# Calculated formation energy, mean nearest-neighbour distance, net spin moment per atom and density of crystals of three elements

The table below lists the formation energy, mean nearest-neighbour distance, net spin moment per atom and density of 11 crystals of three elements, calculated with PBE in VASP.

\begin{tabular}{lrrrrr}
\hline
crystal & structure & formation energy (eV/atom) & mean nearest-neighbour distance (Å) & net moment per atom (μB) & density (g/cm³) \\
\hline
MgV2O4 & spinel & -2.417 & 1.99 & 0.569 & 4.19 \\
TiAl2Cu & Imm2 & -0.184 & 2.66 & 0.050 & 4.54 \\
Ti3FeSi4 & R3 & -0.465 & 2.47 & 0.087 & 4.56 \\
Ni3O2F4 & Pmn2\_1 & -1.296 & 1.93 & 0.450 & 5.03 \\
YMnO3 & R3 & -2.610 & 2.01 & 0.200 & 5.43 \\
TiGa3O6 & R3 & -2.021 & 1.97 & 0.091 & 5.63 \\
NaEuCd2 & P4/mmm & -0.202 & 3.31 & 1.809 & 5.80 \\
Al2CoNi & I4/mmm & -0.609 & 2.48 & 0.173 & 5.98 \\
WMoO5 & Amm2 & -2.024 & 1.91 & 0.140 & 6.35 \\
NdFe3B4 & Pm & -0.205 & 1.99 & 0.766 & 7.02 \\
FeAuTe2 & P-3m1 & 0.071 & 2.71 & 0.000 & 9.76 \\
\hline
\end{tabular}

Crystals with a higher formation energy tend to have a larger mean nearest-neighbour distance as well, although the relation is not strict. The tendency does not hold for Ni3O2F4 and YMnO3. The formation energy is -1.296 eV/atom for Ni3O2F4 and -2.610 eV/atom for YMnO3, but the mean nearest-neighbour distance of Ni3O2F4, 1.93 Å, is smaller than the 2.01 Å of YMnO3. The largest mean nearest-neighbour distance in the table belongs to NaEuCd2, at 3.31 Å, while the smallest is that of WMoO5, at 1.91 Å.